Mean nearest-neighbour distance, lattice parameter b and effective hole mass computed for crystals of space group P-1

Below are the mean nearest-neighbour distance, lattice parameter b and effective hole mass of 12 crystals of space group P-1. The calculations used HSE06+D3 as implemented in VASP 6.6.1.

| crystal | mean nearest-neighbour distance (Å) | b (Å) | hole mass (mₑ) |
|---|---|---|---|
| PH2SeC8F3 | 1.35 | 6.214 | 2.4 |
| Bi6Te3Se4S2 | 2.86 | 7.259 | 0.7 |
| H3C4S2NO | 1.29 | 5.542 | 0.9 |
| H4C8N | 1.17 | 8.376 | 3.2 |
| Sb6Te3Se4S2 | 2.68 | 7.062 | 0.4 |
| TeH27C17 | 1.13 | 6.359 | 1.7 |
| PH2C8SF3 | 1.34 | 6.175 | 2.6 |
| HC4IN | 1.37 | 6.575 | 1.1 |
| H15C14SO | 1.17 | 7.998 | 2.6 |
| TeH5C5N3 | 1.21 | 6.654 | 1.9 |
| PTeH2C8F3 | 1.36 | 6.278 | 1.4 |
| H27SeC17 | 1.13 | 6.084 | 3.1 |

Compared pair by pair, the crystal whose effective hole mass is larger usually has the smaller mean nearest-neighbour distance. PH2C8SF3 and TeH27C17 go against this tendency. PH2C8SF3 has the larger effective hole mass (2.6 mₑ against 1.7 mₑ), yet its mean nearest-neighbour distance is larger: 1.34 Å against 1.13 Å.